**Lanthanum vacancies, computed maximum gap near the Fermi level, maximum atomic spin moment and defect formation energy**

This table holds maximum gap near the Fermi level, maximum atomic spin moment and defect formation energy for 9 lanthanum vacancies, all calculated in the unnamed code at the r2SCAN level.

```
crystal    crystal structure                                      defect  max. gap near the Fermi level (eV)  max. spin moment of an atom (μB)  defect formation energy (eV)
LiLa2FeO6                R-3                La vacancy, cell of 39 atoms                                0.83                               2.4                         13.78
LaOF                    R-3m                La vacancy, cell of 23 atoms                                4.15                               0.8                         14.69
La5YO9                    Cm  La vacancy (site 1 of 5), cell of 44 atoms                                3.95                               0.8                         13.38
LaGaO3                  Imma                La vacancy, cell of 29 atoms                                3.72                               0.6                         13.67
Ba2LaNbO6               C2/m                La vacancy, cell of 39 atoms                                2.47                               0.6                         12.43
LaCl3                 P6_3/m                La vacancy, cell of 23 atoms                                3.94                               0.4                         14.18
NaLaZr2O6               Imm2                La vacancy, cell of 39 atoms                                4.14                               0.3                         12.82
LaTaSi2O8              I-4m2                La vacancy, cell of 47 atoms                                3.51                               0.2                         15.29
La2O3                   Ia-3  La vacancy (site 2 of 2), cell of 39 atoms                                4.01                               0.2                         14.01
```

Sorting by maximum atomic spin moment gives no recognisable pattern in defect formation energy. Of all entries, the La vacancy in LaTaSi2O8 shows the highest defect formation energy (15.29 eV) and the La vacancy in Ba2LaNbO6 the lowest (12.43 eV). Neutral defects only. Each energy assumes atoms are exchanged with the pure elements.